# Calculated outward shift of the neighbours and density of states near the Fermi level of point defects in crystals that contain carbon

Here are the outward shift of the neighbours and density of states near the Fermi level I calculated for 19 point defects in crystals that contain carbon, using PBEsol as implemented in the unnamed plane-wave code.

```
crystal      crystal structure                                                                                       defect  mean outward shift of neighbours (Å)  DOS within 0.4 eV of the Fermi level (states/eV per atom)
ScNbC2                    R-3m                                                                 Nb vacancy, cell of 27 atoms                                 0.107                                                        0.3
Zr4CN3                  P4/mmm          Zr vacancy (site 2 of 3), +2.4% biaxial strain in the (001) plane, cell of 31 atoms                                 0.097                                                        0.3
Zr4C3N                   Pm-3m                                                                  N vacancy, cell of 31 atoms                                 0.090                                                        0.2
ZrVC2                   P4/mmm  C vacancy (next to 2 V and 4 Zr), +1.5% biaxial strain in the (001) plane, cell of 31 atoms                                 0.081                                                        0.4
SnC                        R3m                                                   Sn vacancy (site 4 of 4), cell of 31 atoms                                 0.080                                                        0.2
Zr3HfC4                  Pm-3m                                          C vacancy (next to 2 Hf and 4 Zr), cell of 31 atoms                                 0.078                                                        0.2
Hf8C5                     R-3m                                                    C vacancy (site 3 of 3), cell of 25 atoms                                 0.052                                                        0.4
Ti3Ta3Al2C4              P-3m1                                                    C vacancy (site 1 of 2), cell of 47 atoms                                 0.050                                                        0.4
HfTaCN                      Cm                                          C vacancy (next to 1 Hf and 5 Ta), cell of 23 atoms                                 0.047                                                        0.3
TaNb2C3                   P2/m                                                   Nb vacancy (site 3 of 3), cell of 23 atoms                                 0.034                                                        0.3
NbW2Mo2C5                 P3m1                                                   C vacancy (next to 6 Mo), cell of 39 atoms                                 0.019                                                        0.3
TiWC2                    P-6m2                                                           Ti-on-W antisite, cell of 32 atoms                                 0.016                                                        0.4
Zr8C3N5                     Cm                                              C-on-N antisite (site 5 of 5), cell of 32 atoms                                -0.004                                                        0.3
TiTaNb2C4                 P2/m                                            Ta-on-Nb antisite (site 2 of 2), cell of 32 atoms                                -0.013                                                        0.3
Si4GeC                    P3m1                                                          Si-on-Ge antisite, cell of 24 atoms                                -0.030                                                        0.1
Ti6Ga2C                 P4/mmm                                                  Ti vacancy (12-fold site), cell of 35 atoms                                -0.032                                                        1.0
Ti3SiC2               P6_3/mmc                                                           C-on-Si antisite, cell of 48 atoms                                -0.049                                                        0.3
W2C                       Pbcn                                                                  C vacancy, cell of 23 atoms                                -0.054                                                        0.5
Si7Ge4C3                   R3m                                                   Si vacancy (site 4 of 7), cell of 41 atoms                                -0.518                                                        0.2
```

I looked for a link between the density of states near the Fermi level and the outward shift of the neighbours, but within this table there is none that stands out.